**Results for crystals of space group Pmm2: mean nearest-neighbour distance and density**

This table holds calculated mean nearest-neighbour distance and density for 19 crystals of space group Pmm2. The calculations used PET-OMat-S and were run in UPET. I did not calculate the mean atomic mass. It comes directly from the chemical formula.

| crystal | mean nearest-neighbour distance (Å) | density (g/cm³) | mean atomic mass (u) |
|---|---|---|---|
| AlGa5As3P3 | 2.43 | 4.3 | 58 |
| ZrHf2VO8 | 2.04 | 7.9 | 52 |
| Co3Cu3Sn2 | 2.60 | 9.3 | 76 |
| MnFeNi5Ru | 2.50 | 9.1 | 63 |
| Ta3NbCr2C6 | 2.16 | 10.5 | 68 |
| HfTiW2O10 | 1.90 | 6.9 | 54 |
| MnFe2Pd8Pt | 2.73 | 11.3 | 101 |
| Hf3V5N8 | 2.10 | 9.6 | 56 |
| Ni2WMo | 2.61 | 12.5 | 99 |
| In4Ni6AgPd | 2.56 | 8.4 | 85 |
| PtRu3 | 2.68 | 14.6 | 125 |
| V3Cr3Ga2 | 2.40 | 7.2 | 56 |
| HfTi | 2.83 | 9.5 | 113 |
| Si3GeSn4 | 2.60 | 4.6 | 79 |
| WMoSiC | 2.29 | 10.1 | 80 |
| AlRuBi2O6 | 2.00 | 8.7 | 64 |
| Ga5InSb5P | 2.65 | 5.2 | 92 |
| Al5Cu2IrRu | 2.48 | 6.2 | 62 |
| SiGe7 | 2.46 | 4.8 | 67 |

The mean nearest-neighbour distance and the mean atomic mass tend to move together in this set: crystals with a larger mean nearest-neighbour distance usually have a higher mean atomic mass. An exception to this is MnFeNi5Ru. Its mean nearest-neighbour distance (2.50 Å) is larger than that of WMoSiC (2.29 Å), yet its mean atomic mass (63 u) is lower than the 80 u of WMoSiC.

I found a further exception in V3Cr3Ga2 and AlRuBi2O6. The mean nearest-neighbour distance of V3Cr3Ga2 is larger (2.40 Å versus 2.00 Å for AlRuBi2O6), but its mean atomic mass is lower than that of AlRuBi2O6 (56 u versus 64 u). PtRu3 and Ga5InSb5P have nearly the same mean nearest-neighbour distance (2.68 Å and 2.65 Å) but clearly different values of the mean atomic mass (125 u and 92 u). The largest mean nearest-neighbour distance in the table belongs to HfTi (2.83 Å), the smallest to HfTiW2O10 (1.90 Å). These results say nothing about whether every crystal here can be made. Some are known only from calculations.